## Computed density and mean nearest-neighbour distance for crystals of three elements

For 13 crystals of three elements, the density and mean nearest-neighbour distance were calculated with SevenNet-0, using SevenNet, and are collected in the table. No calculation is involved in the mean atomic mass, which is fixed by the formula.

| crystal | structure | mean atomic mass (u) | density (g/cm³) | mean nearest-neighbour distance (Å) |
|---|---|---|---|---|
| Al2InAs3 | Imm2 | 65.6 | 4.289 | 2.5073 |
| LaLuO3 | cubic perovskite | 72.4 | 7.964 | 2.2878 |
| MgZnO2 | Cm | 30.4 | 4.101 | 1.9921 |
| NaNbO3 | Cmcm | 32.8 | 4.404 | 2.1079 |
| Nb4SiC3 | P6_3/mmc | 54.5 | 7.065 | 2.2817 |
| Al5NiCu4 | C2/m | 44.8 | 5.413 | 2.4395 |
| AlIn3N4 | R3m | 53.4 | 6.040 | 2.0763 |
| Si4GeC3 | Amm2 | 27.6 | 3.615 | 1.9612 |
| Ca3PbO | Pm-3m | 68.7 | 4.899 | 2.6435 |
| Na3SbSe4 | I-43m | 63.3 | 3.924 | 2.7458 |
| Ta6SiGe | Pm-3 | 148.3 | 14.407 | 2.6412 |
| ZnNi4O5 | C2/m | 38.0 | 6.588 | 2.1078 |
| Pd8SiGe3 | P-6m2 | 91.4 | 10.038 | 2.5790 |

Crystals with a higher mean atomic mass mostly have a larger mean nearest-neighbour distance as well. One exception is given by LaLuO3 and Na3SbSe4, with values of mean atomic mass of 72.4 u and 63.3 u and values of mean nearest-neighbour distance of 2.2878 Å and 2.7458 Å. Here the crystal with the higher mean atomic mass, LaLuO3, has the smaller mean nearest-neighbour distance. Of the listed crystals, Na3SbSe4 has the largest mean nearest-neighbour distance, at 2.7458 Å, and Si4GeC3 the smallest, at 1.9612 Å.